## A look at distance to the site's neighbours and maximum atomic spin moment in point defects in crystals that contain manganese

For 13 point defects in crystals that contain manganese, the distance to the site's neighbours and maximum atomic spin moment shown below come from calculations with PBEsol, run in VASP.

<table>
<tr><th>crystal</th><th>crystal structure</th><th>defect</th><th>mean distance to neighbours (Å)</th><th>max. spin moment of an atom (μB)</th></tr>
<tr><td>Mn2AlB2</td><td>Cmmm</td><td>25% Mo</td><td>2.2244</td><td>0.6</td></tr>
<tr><td>MnAlGe</td><td>P4/nmm</td><td>25% Si</td><td>2.5685</td><td>1.7</td></tr>
<tr><td>Mn3Ge</td><td>Cu3Au type</td><td>12.5% Si</td><td>2.5152</td><td>1.7</td></tr>
<tr><td>MnB2</td><td>P6/mmm</td><td>Cr-doped, cell of 24 atoms</td><td>2.2462</td><td>2.2</td></tr>
<tr><td>MnCo</td><td>CsCl type</td><td>Pt-doped, cell of 32 atoms</td><td>2.5207</td><td>2.8</td></tr>
<tr><td>MnCoSn2</td><td>Heusler</td><td>12.5% Pb</td><td>2.8817</td><td>2.9</td></tr>
<tr><td>Mn2Fe3Ni7</td><td>Fmmm</td><td>14.3% Ag</td><td>2.5916</td><td>3.1</td></tr>
<tr><td>MnFeNi6</td><td>P4/mmm</td><td>16.7% Li, −2% biaxial strain in the (001) plane</td><td>2.4806</td><td>3.4</td></tr>
<tr><td>MnFeNi4Pd2</td><td>P4/mmm</td><td>25% Cu, +0.5% biaxial strain in the (001) plane</td><td>2.5085</td><td>3.5</td></tr>
<tr><td>Mn6Ni16Ge7</td><td>Fm-3m</td><td>Ga-doped, cell of 29 atoms</td><td>2.3042</td><td>3.5</td></tr>
<tr><td>Mn2Co3Au3</td><td>P-4m2</td><td>16.7% Ni</td><td>2.6175</td><td>3.7</td></tr>
<tr><td>MnAl2Te4</td><td>I-42m</td><td>Cr-doped, cell of 28 atoms</td><td>2.6734</td><td>4.1</td></tr>
<tr><td>Mn2CrO4</td><td>C2/c</td><td>N-doped, cell of 28 atoms</td><td>1.9372</td><td>4.1</td></tr>
</table>

MnCoSn2 with 12.5% Pb tops the list for distance to the site's neighbours with 2.8817 Å, while N-doped Mn2CrO4 comes last with 1.9372 Å. Knowing the distance to the site's neighbours of a crystal here says little about its maximum atomic spin moment. With a distance to the site's neighbours of 2.5152 Å against 2.4806 Å, Mn3Ge with 12.5% Si and MnFeNi6 with 16.7% Li are close in that respect. Their maximum atomic spin moments are not, at 1.7 μB and 3.4 μB.